The band gap and maximum atomic spin moment of crystals of space group Cm that contain oxygen

In the table that follows, 7 crystals of space group Cm that contain oxygen are listed together with their band gap and maximum atomic spin moment, as calculated with r2SCAN in VASP 6.6.1. The geometries had been obtained in advance by relaxation with PBEsol.

| crystal | band gap (eV) | max. spin moment of an atom (μB) |
|---|---|---|
| LiTiV2O6 | 0.219 | 1.530 |
| NbVO4 | 0.000 | 1.775 |
| Mn3TlAuO8 | 0.000 | 2.920 |
| TiV2AgO6 | 0.288 | 1.412 |
| Mn3InAuO8 | 0.534 | 3.010 |
| Ti2NbVO8 | 0.000 | 1.508 |
| NaTiV2O6 | 0.256 | 1.514 |

The values of the maximum atomic spin moment are scattered without apparent order when they are set against the band gap.